# Computed volume per atom, electron mean free path at 300 K and lattice parameter c of crystals of space group P4/nmm that contain carbon

PBEsol calculations in the unnamed code supplied the volume per atom, electron mean free path at 300 K and lattice parameter c of the 10 crystals of space group P4/nmm that contain carbon in the following table.

| crystal | volume per atom (Å³) | electron mean free path at 300 K (nm) | c (Å) |
|---|---|---|---|
| TiTaC2 | 10.480 | 8 | 8.743 |
| TiNbC2 | 10.507 | 6 | 8.742 |
| LuNiBC | 11.121 | 14 | 7.465 |
| HfTiC2 | 11.144 | 18 | 8.891 |
| ZrTiC2 | 11.419 | 17 | 8.954 |
| HfNbC2 | 11.589 | 4 | 9.032 |
| ZrNbC2 | 11.823 | 4 | 9.092 |
| Zr2CN | 12.277 | 11 | 9.250 |
| ZrHfC2 | 12.473 | 22 | 9.278 |
| NbWC | 12.870 | 4 | 7.620 |

Zr2CN and ZrHfC2 have almost the same lattice parameter c (9.250 Å and 9.278 Å) but a clearly different electron mean free path at 300 K (11 nm and 22 nm). As far as this table goes, the electron mean free path at 300 K does not follow the lattice parameter c in any clear way. Dividing the table by whether the crystals contain niobium gives a mean electron mean free path at 300 K of 4 nm for the 4 that do and 15 nm for those that do not.